**Summary of Poisson's ratio, elastic constant C44 and Young's modulus for crystals that contain sulfur**

This memo collects calculated Poisson's ratio, elastic constant C44 and Young's modulus for 7 crystals that contain sulfur. The calculations were run with CHGNet 0.3.0+D3(BJ) in the chgnet package.

```
crystal,Poisson's ratio,C44 (GPa),Young's modulus (GPa)
CdS (zinc blende),0.350,23.6,54
Al2SeS (P-3m1),0.360,10.0,46
Zn2SeS (R3m),0.418,12.6,42
ZnCdSeS (P3m1),0.391,9.1,39
MgZnSeS (P3m1),0.414,6.8,29
Hg2SeS (R3m),0.418,7.1,26
Mg2SeS (R3m),0.446,3.8,14
```

The Young's modulus and the elastic constant C44 mostly move in the same direction. A crystal with a higher Young's modulus usually also has a higher elastic constant C44. One exception: Al2SeS has a higher Young's modulus than Zn2SeS (46 GPa against 42 GPa), while the elastic constant C44 of Al2SeS is lower (10.0 GPa against 12.6 GPa).